Data: maximum shift of a host atom and defect formation energy of point defects in crystals that contain bismuth

Calculated maximum shift of a host atom and defect formation energy of 14 point defects in crystals that contain bismuth are given below. Method: PBEsol. Program: VASP.

```
crystal,crystal structure,defect,max. shift of a host atom (Å),defect formation energy (eV)
LaBi,rock salt,"La vacancy, cell of 31 atoms",0.022,2.781
ZrCoBi,half-Heusler,"Zr vacancy, cell of 23 atoms",0.048,3.990
K2Hg2BiSb,P-6m2,"Hg-on-Bi antisite, cell of 24 atoms",0.062,0.181
In2Bi,P6_3/mmc,"In vacancy (11-fold site), cell of 35 atoms",0.102,0.526
AlNi6Bi,P4/mmm,"Bi vacancy, cell of 31 atoms",0.188,2.304
AlBiO3,R3c,"H interstitial, cell of 41 atoms",0.190,2.062
BiSb3Te6,–,"Te vacancy (site 6 of 6), sheet, cell of 19 atoms",0.202,1.290
In2Au2BiSb,P-4m2,"In vacancy (site 1 of 2), cell of 23 atoms",0.231,1.073
AlFeBi2O6,R3,"Bi vacancy (site 2 of 2), cell of 39 atoms",0.295,3.260
Bi4P2Te5Se,P3m1,"Bi vacancy (site 1 of 4), cell of 35 atoms",0.320,1.536
NaTi2BiO6,P4mm,"O vacancy (4-fold site), cell of 29 atoms",0.725,4.305
InBiSe3,–,"In vacancy, sheet, cell of 19 atoms",0.875,2.812
KLiBi2O6,R3,"Bi interstitial, cell of 31 atoms",1.760,-2.487
SrBi2O6,P-31m,"Bi interstitial, cell of 28 atoms",2.045,-0.577
```

For these crystals, maximum shift of a host atom and defect formation energy are not related in any evident way. Crystals that contain oxygen (5 of them) average 1.003 Å in maximum shift of a host atom. The remaining crystals average 0.228 Å. Defect energies are for neutral defects, with atoms exchanged with the pure elements.